Computed maximum atomic spin moments, crystals that contain cobalt

The table below gives calculated maximum atomic spin moments for 13 crystals that contain cobalt, obtained with LDA as implemented in SIESTA 5.4.2. The crystal structures had been relaxed beforehand with PBEsol, not with the method used for these calculations. Mean atomic masses are included for reference and are derived from the formulae, not from the calculations.

| crystal | structure | max. spin moment of an atom (μB) | mean atomic mass (u) |
|---|---|---|---|
| MnCo2Sn | Heusler | 3.163 | 72.9 |
| Co5O8 | F-43m | 2.505 | 32.5 |
| Li6CoSn2 | P-62m | 1.242 | 37.6 |
| Co3Se4 | C2/m | 0.118 | 70.4 |
| Co2Mo | cubic Laves | 0.001 | 71.3 |
| Fe2CoNi | Imm2 | 2.009 | 57.3 |
| SrCoAsO2 | P4/mmm | 1.341 | 50.7 |
| TaCo7 | P4/mmm | 1.666 | 74.2 |
| Co3Pt | Cmmm | 1.747 | 93.0 |
| CoIr2Ru3 | C2/m | 0.003 | 124.4 |
| CoPd | Pmma | 1.812 | 82.7 |
| FeCo2Ni3 | C2/m | 2.558 | 58.3 |
| Co4Ni5Cu3 | Pmm2 | 1.621 | 60.0 |

MnCo2Sn has the largest maximum atomic spin moment of all entries, at 3.163 μB. At the other end is Co2Mo, with 0.001 μB. No consistent link between mean atomic mass and maximum atomic spin moment is apparent in these data. MnCo2Sn and TaCo7 have nearly the same mean atomic mass (72.9 u and 74.2 u) but clearly different values of maximum atomic spin moment (3.163 μB and 1.666 μB).